Calculated density of states near the Fermi level, surface energy and work function for films with (100) faces that contain selenium

Calculated values of the density of states near the Fermi level, surface energy and work function are reported for 15 films with (100) faces that contain selenium. All calculations were performed with Quantum ESPRESSO at the PBEsol level.

| crystal | crystal structure | film | DOS within 0.2 eV of the Fermi level (states/eV per atom) | surface energy (J/m²) | work function (eV) |
|---|---|---|---|---|---|
| Fe2TeSe(100) | Pmmn | 5.8 Å | 1.0 | 0.86 | 4.65 |
| Ni6SiSe2(100) | I4mm | 7.1 Å | 0.9 | 1.45 | 4.81 |
| TiSe(100) | Pnma | 9.6 Å | 0.8 | 1.41 | 4.72 |
| NbVSe4(100) | Cmmm | 13.0 Å | 0.7 | 0.46 | 4.87 |
| Cu3Se2(100) | P-42_1m | 9.4 Å | 0.7 | 1.16 | 5.50 |
| NbPSe(100) | Immm | 6.9 Å | 0.6 | 1.44 | 4.82 |
| CuSe2(100) | Pnnm | 10.0 Å | 0.6 | 0.55 | 4.98 |
| TlCu2Se2(100) | I4/mmm | 5.7 Å | 0.5 | 0.44 | 5.15 |
| Cu2GeSe2S(100) | Imm2 | 11.7 Å | 0.4 | 0.41 | 5.17 |
| Mn2CrSe3(100) | Immm | 3.7 Å | 0.4 | 0.57 | 4.45 |
| Cu2GeSe3(100) | Imm2 | 6.0 Å | 0.4 | 0.39 | 5.13 |
| Cd5Se4S(100) | Immm | 5.9 Å | 0.4 | 0.70 | 4.99 |
| Cd2TeSe(100) | P4/nmm | 6.3 Å | 0.4 | 0.55 | 4.88 |
| PdSe2(100) | Pa-3 | 6.2 Å | 0.3 | 0.33 | 5.04 |
| InAgSe2(100) | P4/nmm | 3.9 Å | 0.2 | 0.17 | 4.37 |

In most cases, the density of states near the Fermi level is higher where the surface energy is higher. This tendency is not followed by Cd5Se4S(100) and NbVSe4(100). Although the surface energy of Cd5Se4S(100) is higher (0.70 J/m² against 0.46 J/m²), its density of states near the Fermi level of 0.4 states/eV per atom is lower than the 0.7 states/eV per atom of NbVSe4(100). With 1.0 states/eV per atom, the density of states near the Fermi level of Fe2TeSe(100) is the highest in the set. The lowest density of states near the Fermi level, 0.2 states/eV per atom, is calculated for InAgSe2(100).